The following values are calculated, not measured: density of states near the Fermi level and maximum atomic spin moment for 11 films that contain boron, obtained with PBE in VASP. Structural relaxation was carried out separately, with PBEsol, prior to these calculations.

```json
[
  {"crystal": "MnAl2B6(10-11)", "crystal structure": "–", "film": "12 Å, Mn at the surface", "DOS within 0.2 eV of the Fermi level (states/eV per atom)": 0.28, "max. spin moment of an atom (μB)": 3.002},
  {"crystal": "Fe3NiB2(110)", "crystal structure": "Fmm2", "film": "7.2 Å", "DOS within 0.2 eV of the Fermi level (states/eV per atom)": 0.67, "max. spin moment of an atom (μB)": 2.649},
  {"crystal": "FeNiB(010)", "crystal structure": "–", "film": "8 Å, Fe at the surface", "DOS within 0.2 eV of the Fermi level (states/eV per atom)": 0.78, "max. spin moment of an atom (μB)": 2.611},
  {"crystal": "MnB(001)", "crystal structure": "Pnma", "film": "8.1 Å", "DOS within 0.2 eV of the Fermi level (states/eV per atom)": 0.63, "max. spin moment of an atom (μB)": 2.262},
  {"crystal": "Mn3BP2(100)", "crystal structure": "–", "film": "8 Å, B at the surface", "DOS within 0.2 eV of the Fermi level (states/eV per atom)": 0.69, "max. spin moment of an atom (μB)": 2.100},
  {"crystal": "MnFe2Ni3B6(010)", "crystal structure": "–", "film": "9 Å, Mn at the surface", "DOS within 0.2 eV of the Fermi level (states/eV per atom)": 0.44, "max. spin moment of an atom (μB)": 2.050},
  {"crystal": "FeCoB2(100)", "crystal structure": "Pmn2_1", "film": "9.0 Å", "DOS within 0.2 eV of the Fermi level (states/eV per atom)": 0.58, "max. spin moment of an atom (μB)": 2.022},
  {"crystal": "FeB(001)", "crystal structure": "Pnma", "film": "7.9 Å", "DOS within 0.2 eV of the Fermi level (states/eV per atom)": 0.65, "max. spin moment of an atom (μB)": 1.896},
  {"crystal": "Fe2Ni3PdB3(010)", "crystal structure": "–", "film": "8 Å, Pd at the surface", "DOS within 0.2 eV of the Fermi level (states/eV per atom)": 0.68, "max. spin moment of an atom (μB)": 1.794},
  {"crystal": "Fe2MoB4(001)", "crystal structure": "–", "film": "12 Å, Fe at the surface", "DOS within 0.2 eV of the Fermi level (states/eV per atom)": 0.49, "max. spin moment of an atom (μB)": 1.663},
  {"crystal": "FeOsMoB4(001)", "crystal structure": "–", "film": "12 Å, Os at the surface", "DOS within 0.2 eV of the Fermi level (states/eV per atom)": 0.47, "max. spin moment of an atom (μB)": 0.612}
]
```

Of the crystals listed, FeNiB(010) has the highest density of states near the Fermi level, at 0.78 states/eV per atom, while MnAl2B6(10-11) has the lowest, at 0.28 states/eV per atom. Comparing the maximum atomic spin moment with the density of states near the Fermi level across the table, no consistent relation emerges.